## Calculated transverse speed of sound and elastic constant C33 of crystals that contain antimony

This table holds calculated values of the transverse speed of sound and elastic constant C33 for 12 crystals that contain antimony, obtained with PBEsol in VASP 6.6.1. The mean atomic mass in the table is not a result of the calculations but follows from the formula.

```
crystal      structure  mean atomic mass (u)  transverse speed of sound (km/s)  C33 (GPa)
Li2TaSbO6          R-3                    41                             4.008     287.84
B2SbAs            P3m1                    55                             4.220     317.06
GaB2Sb3           P3m1                    76                             2.735     175.98
ScCdSbS            R3m                    78                             1.370      83.95
Al4GaSb5           R3m                    79                             2.557     102.98
Ga2InSb2P        I-4m2                    88                             2.279      83.80
AlGa4Sb5           R3m                    91                             2.409     104.80
In6Sb2AsP3        P3m1                    92                             2.126     102.44
Zr2AlSb3         P-4m2                    96                             3.103     188.77
AlGa2In2Sb5        R3m                   100                             2.130      91.13
InNiSb2          P-4m2                   104                             1.081      51.37
PdSb         NiAs type                   114                             1.932     188.85
```

On the whole, the elastic constant C33 rises with the transverse speed of sound, with some exceptions. Al4GaSb5 and PdSb go against this tendency: Al4GaSb5 has the higher transverse speed of sound (2.557 km/s against 1.932 km/s), yet its elastic constant C33 is lower (102.98 GPa against 188.85 GPa). The 4 crystals that contain indium have a mean transverse speed of sound of 1.904 km/s, the others a mean of 2.792 km/s.